The table lists the density of states near the Fermi level and work function of 14 films with (10-10) faces, calculated with PBEsol in VASP. Structural relaxation preceded the calculations and was carried out with PBE.

| crystal | crystal structure | film | DOS within 0.2 eV of the Fermi level (states/eV per atom) | work function (eV) |
|---|---|---|---|---|
| Nb2C(10-10) | CdI2 type | 13.6 Å | 0.661 | 3.30 |
| PtSn3Te8(10-10) | P-3m1 | 11.1 Å | 0.627 | 4.94 |
| Pt3Te4Se2(10-10) | – | 10 Å, Se at the surface | 0.627 | 5.30 |
| InSn(10-10) | NiAs type | 15.9 Å | 0.575 | 4.07 |
| MoP(10-10) | – | 14 Å, P at the surface | 0.533 | 4.84 |
| TaW2N3(10-10) | P-62c | 8.7 Å | 0.519 | 4.45 |
| NbN(10-10) | NiAs type | 7.7 Å | 0.477 | 3.66 |
| SiC(10-10) | NiAs type | 9.9 Å | 0.418 | 6.06 |
| Sc2VN3(10-10) | P-3m1 | 13.3 Å | 0.404 | 2.99 |
| ZrN(10-10) | – | 8 Å, Zr at the surface | 0.388 | 3.44 |
| Zr2HfN3(10-10) | – | 8 Å, Hf at the surface | 0.387 | 3.73 |
| LiAg(10-10) | NiAs type | 10.2 Å | 0.362 | 3.43 |
| HfN(10-10) | NiAs type | 13.6 Å | 0.338 | 3.79 |
| Pt2Ge(10-10) | P-62m | 11.8 Å | 0.323 | 5.14 |

Among the entries, the highest density of states near the Fermi level belongs to Nb2C(10-10), at 0.661 states/eV per atom, and the lowest to Pt2Ge(10-10), at 0.323 states/eV per atom. Sorting the crystals by density of states near the Fermi level does not produce any clear ordering in work function.